**Calculated band gap and mean nearest-neighbour distance of crystals that contain oxygen**

Consider 6 crystals that contain oxygen. For each of them, band gap and mean nearest-neighbour distance were calculated with PBE, using VASP, and the results are collected in the table.

```
crystal,structure,band gap (eV),mean nearest-neighbour distance (Å)
TlBiSeO,P4/mmm,0.00,2.7459
Zn4Se3O,Amm2,0.00,2.2613
SrNbO3,Pnma,0.00,2.1659
K2TiPbO4,I-4m2,0.91,2.2572
HfSn3O8,P-42m,1.57,2.0443
MoSO,P4/nmm,0.00,2.2616
```

Next, set mean nearest-neighbour distance against band gap. On the whole, the crystals with a larger mean nearest-neighbour distance are those with a smaller band gap. Against the tendency, K2TiPbO4 combines a larger mean nearest-neighbour distance than SrNbO3 (2.2572 Å against 2.1659 Å) with a band gap that is larger (0.91 eV against 0.00 eV). The mean nearest-neighbour distance ranges from 2.0443 Å for HfSn3O8 up to 2.7459 Å for TlBiSeO. For Zn4Se3O the mean nearest-neighbour distance is 2.2613 Å, for K2TiPbO4 it is 2.2572 Å, nearly equal. Their band gap, however, is 0.00 eV and 0.91 eV respectively.

Keep in mind that PBE usually gives band gaps smaller than those measured.